The following table gives calculated values of band gap and shear modulus for 15 crystals of three elements. All calculations used PBE+D3(BJ) and were run in the unnamed code.

```
crystal           band gap (eV)  shear modulus (GPa)
HfTeS (P6_3mc)             0.00                 15.3
ZrHfI8 (P2)                1.75                  7.1
GaInSe2 (C2/m)             0.68                 18.9
Re2TeSe3 (P-3m1)           0.00                 29.6
WTeS (P-6m2)               0.00                 43.7
ZrPtSe4 (P2/m)             0.00                 22.5
BiAsF10 (P4/m)             2.40                 11.8
ZnCdSe2 (P-4m2)            0.76                 15.4
Mo2Te3Se (P3m1)            0.45                 39.7
CaCdCl4 (P2/m)             3.79                  9.1
Hf2SeS3 (P3m1)             0.47                 27.6
Bi3SbS6 (R-3m)             0.39                 24.0
ZnSn2O3 (P2_1/m)           0.86                 18.3
HfPtS4 (C2/m)              0.42                 20.4
Sc2Br3Cl3 (R3)             3.05                  8.5
```

The band gap and the shear modulus tend to run in opposite directions: where the band gap is larger, the shear modulus is usually lower. An exception: Hf2SeS3 has a larger band gap than HfTeS (0.47 eV and 0.00 eV), but the shear modulus of Hf2SeS3, 27.6 GPa, is higher than that of HfTeS, 15.3 GPa.

Another counterexample follows from the values for Mo2Te3Se and ZrPtSe4. The band gap is 0.45 eV for Mo2Te3Se and 0.00 eV for ZrPtSe4, and the shear modulus is 39.7 GPa for Mo2Te3Se and 22.5 GPa for ZrPtSe4, so Mo2Te3Se has the larger band gap but its shear modulus is higher. The shear modulus is highest for WTeS and lowest for ZrHfI8, at 43.7 GPa and 7.1 GPa respectively.